# Calculated values for crystals that contain tin: mean nearest-neighbour distance, formation energy and minimum direct gap

Here we turn to 14 crystals that contain tin. Their mean nearest-neighbour distance, formation energy and minimum direct gap, as listed in the table, come from calculations with rev-vdW-DF2 performed in CP2K. The column for mean atomic mass stands apart from the others, being derived from the formula rather than calculated.

| crystal | mean nearest-neighbour distance (Å) | formation energy (eV/atom) | mean atomic mass (u) | minimum direct gap (eV) |
|---|---|---|---|---|
| ZrHfSnSe6 (P3m1) | 2.71 | -1.038 | 96 | 0.918 |
| ZrSn2S6 (P-3m1) | 2.60 | -0.908 | 58 | 1.414 |
| HfSn2Se3S3 (P3m1) | 2.66 | -0.739 | 83 | 0.826 |
| ZrSn2Se3S3 (P3m1) | 2.67 | -0.737 | 74 | 0.708 |
| K2SnAs2S6 (P-3) | 2.50 | -0.724 | 49 | 1.371 |
| ZnSnS2 (P-6m2) | 2.46 | -0.556 | 62 | 0.667 |
| Sn2SeS (Amm2) | 2.69 | -0.516 | 87 | 0.594 |
| GeSnSeS (P2_1/m) | 2.58 | -0.453 | 76 | 1.040 |
| KSnAs (P6_3mc) | 2.95 | -0.417 | 78 | 0.436 |
| ZnSnSe2 (P-6m2) | 2.60 | -0.383 | 86 | 0.503 |
| PtSnSe2S2 (P-3m1) | 2.59 | -0.366 | 89 | 1.012 |
| GeSnTeSe (R3m) | 2.89 | -0.326 | 99 | 0.403 |
| ZnSnN2 (Pna2_1) | 2.07 | -0.020 | 53 | 0.193 |
| Sn3N4 (I-43d) | 2.09 | 0.314 | 59 | 0.399 |

At the upper end of the formation energy values stands Sn3N4 with 0.314 eV/atom. The lower end is held by ZrHfSnSe6, with -1.038 eV/atom. The table shows a general tendency for the minimum direct gap to decrease with increasing formation energy, even if individual crystals depart from it. Counter to this trend, the formation energy of GeSnSeS (-0.453 eV/atom) is higher than that of ZrSn2Se3S3 (-0.737 eV/atom), and yet the minimum direct gap of GeSnSeS (1.040 eV) is larger than that of ZrSn2Se3S3 (0.708 eV).